Calculations with PET-OMat-S in UPET provide the mean nearest-neighbour distance and surface energy of the 11 films with (010) faces that contain arsenic gathered in the table below.

```json
[
  {"crystal": "Ga2SbAs(010)", "crystal structure": "Pmc2_1", "film": "21.9 Å", "mean nearest-neighbour distance (Å)": 2.5467, "surface energy (J/m²)": 0.4},
  {"crystal": "GaInAs2(010)", "crystal structure": "Cm", "film": "10.5 Å", "mean nearest-neighbour distance (Å)": 2.5312, "surface energy (J/m²)": 0.5},
  {"crystal": "GaAlAs2(010)", "crystal structure": "Cm", "film": "4.0 Å", "mean nearest-neighbour distance (Å)": 2.4235, "surface energy (J/m²)": 0.5},
  {"crystal": "La5As4P(010)", "crystal structure": "Immm", "film": "6.1 Å", "mean nearest-neighbour distance (Å)": 2.9463, "surface energy (J/m²)": 0.5},
  {"crystal": "Ga4SbAsP2(010)", "crystal structure": "Cm", "film": "6.0 Å", "mean nearest-neighbour distance (Å)": 2.4225, "surface energy (J/m²)": 0.6},
  {"crystal": "AlGa5As6(010)", "crystal structure": "Cm", "film": "6.1 Å", "mean nearest-neighbour distance (Å)": 2.4730, "surface energy (J/m²)": 0.6},
  {"crystal": "Al6As5P(010)", "crystal structure": "Cm", "film": "6.0 Å", "mean nearest-neighbour distance (Å)": 2.4264, "surface energy (J/m²)": 0.8},
  {"crystal": "Ni2AsP(010)", "crystal structure": "C2/m", "film": "7.0 Å", "mean nearest-neighbour distance (Å)": 2.2363, "surface energy (J/m²)": 1.0},
  {"crystal": "FeAs2(010)", "crystal structure": "Pnnm", "film": "15.0 Å", "mean nearest-neighbour distance (Å)": 2.3518, "surface energy (J/m²)": 1.1},
  {"crystal": "B3SbAs2(010)", "crystal structure": "Imm2", "film": "20.9 Å", "mean nearest-neighbour distance (Å)": 2.1071, "surface energy (J/m²)": 1.5},
  {"crystal": "Mo2AsP(010)", "crystal structure": "Pmc2_1", "film": "6.4 Å", "mean nearest-neighbour distance (Å)": 2.3807, "surface energy (J/m²)": 2.1}
]
```

Among these crystals the mean nearest-neighbour distance is largest for La5As4P(010), at 2.9463 Å, and smallest for B3SbAs2(010), at 2.1071 Å. The mean nearest-neighbour distance and the surface energy tend to run in opposite directions: where the mean nearest-neighbour distance is larger, the surface energy is mostly lower. The tendency does not hold everywhere. Compared with GaAlAs2(010), AlGa5As6(010) has the larger mean nearest-neighbour distance (2.4730 Å against 2.4235 Å) but a surface energy that is higher, 0.6 J/m² against 0.5 J/m². With respect to mean nearest-neighbour distance, FeAs2(010) and Mo2AsP(010) are almost alike, at 2.3518 Å and 2.3807 Å, yet the surface energy is 1.1 J/m² for the one and 2.1 J/m² for the other.